# Calculated volume per atom and density for crystals that contain tellurium

This table covers 10 crystals that contain tellurium. It shows volume per atom and density. These were computed with PBE0, using VASP 6.6.1. Unlike the other columns, the mean atomic mass is not computed. The formula gives it.

```
crystal     structure  volume per atom (Å³)  density (g/cm³)  mean atomic mass (u)
Ge4TeSe3         Cmmm                  23.2              5.9                  81.9
AlCuTe2         I-42d                  27.7              5.2                  86.4
Al2CuAgTe4        I-4                  29.1              5.2                  92.0
AgBiTe2          R-3m                  29.4              8.1                 143.0
AlAuTe2         I-42d                  29.9              6.7                 119.8
Pb4TeSe3         Cmmm                  30.5              8.1                 149.2
AlAgTe2         I-42d                  30.7              5.3                  97.5
MgSnPbTe3        P3m1                  31.0              6.6                 122.2
CdTe           P6_422                  31.2              6.4                 120.0
HgPbTe2         P-4m2                  41.5              6.6                 165.7
```

Now a series with one element going down a group: AlCuTe2 5.2 g/cm³, AlAgTe2 5.3 g/cm³, AlAuTe2 6.7 g/cm³. The density rises at each step. Compare mean atomic mass and density. In most cases, the crystal with the higher mean atomic mass also has the higher density. The tendency does not hold for Al2CuAgTe4 and Ge4TeSe3. The mean atomic mass is 92.0 u for Al2CuAgTe4 and 81.9 u for Ge4TeSe3. The density is 5.2 g/cm³ for Al2CuAgTe4 and 5.9 g/cm³ for Ge4TeSe3, so lower for Al2CuAgTe4. Al2CuAgTe4 has the heavier atoms, yet it is the less dense of the two. Its atoms simply need more room, with 29.1 Å³ each against 23.2 Å³ in Ge4TeSe3. Since density is mean atomic mass over volume per atom, nothing else is needed to explain it. HgPbTe2 and AgBiTe2 are another exception. The mean atomic mass of HgPbTe2 is higher, 165.7 u against 143.0 u. Yet its density is lower: 6.6 g/cm³ against 8.1 g/cm³. HgPbTe2 is less dense than AgBiTe2, although its atoms are heavier. The reason is volume. Each atom of HgPbTe2 takes up 41.5 Å³, against 29.4 Å³ in AgBiTe2. Density is mean atomic mass over volume per atom, so this explains the difference fully.